**Crystals of space group C2/m, with calculated mean nearest-neighbour distance and density of states at the Fermi level**

The following 7 crystals of space group C2/m were calculated with PBE in the unnamed plane-wave code, and the table reports their mean nearest-neighbour distance and density of states at the Fermi level.

```
crystal    mean nearest-neighbour distance (Å)  DOS at the Fermi level (states/eV per atom)
LuZrAu4                                 2.9363                                         0.25
AgHgPd2                                 2.8497                                         0.50
Cd4Pd3                                  2.7550                                         0.36
Mn5Al2Ga3                               2.6274                                         0.49
Cu5Pt                                   2.5989                                         0.36
Fe4Ni                                   2.4682                                         0.85
Al4Co3                                  2.4043                                         0.87
```

The mean nearest-neighbour distances range from 2.4043 Å for Al4Co3 to 2.9363 Å for LuZrAu4. The densities of states at the Fermi level and mean nearest-neighbour distances broadly run against each other: where the density of states at the Fermi level is higher, the mean nearest-neighbour distance is mostly smaller. The trend does not hold for AgHgPd2 and Cu5Pt. Although the density of states at the Fermi level of AgHgPd2 is higher (0.50 states/eV per atom compared with 0.36 states/eV per atom), its mean nearest-neighbour distance of 2.8497 Å is larger than the 2.5989 Å of Cu5Pt.